# Films that contain tin: calculated surface energy and mean nearest-neighbour distance

For 11 films that contain tin, the table reports surface energy and mean nearest-neighbour distance as obtained from calculations with LDA. These calculations were carried out in CP2K 2026.2.

```
crystal         crystal structure    film  surface energy (J/m²)  mean nearest-neighbour distance (Å)
Sn2TeSe(100)                 C2/m  14.2 Å                  0.414                               2.8752
SnSe(110)               rock salt  10.5 Å                  0.551                               2.8340
CdSnAs2(11-20)               R-3m   8.0 Å                  0.667                               2.6818
Ag3Sn(100)                   Pmmn   9.6 Å                  0.874                               2.8835
Ni3Sn2Sb2(001)               C2/m  10.2 Å                  0.944                               2.5135
TiSnO4(010)                  Cmmm  13.3 Å                  0.954                               1.9376
Si2Sn(110)               I4_1/amd   7.0 Å                  1.131                               2.4597
Si2Ge2SnC(100)               Imm2   7.5 Å                  1.383                               2.0547
SnSiO4(010)                  Cmmm  12.9 Å                  1.488                               1.8310
MgSnN2(11-20)                 R3m   6.8 Å                  1.613                               1.9796
SnO2(001)                    Pbcn   5.2 Å                  1.662                               1.9782
```

Where the mean nearest-neighbour distance is larger, the surface energy is usually lower. The trend does not hold for Ag3Sn(100) relative to SnSe(110). The mean nearest-neighbour distance is larger for Ag3Sn(100) (2.8835 Å) than for SnSe(110) (2.8340 Å). The surface energy of Ag3Sn(100) (0.874 J/m²) is nonetheless higher than that of SnSe(110) (0.551 J/m²).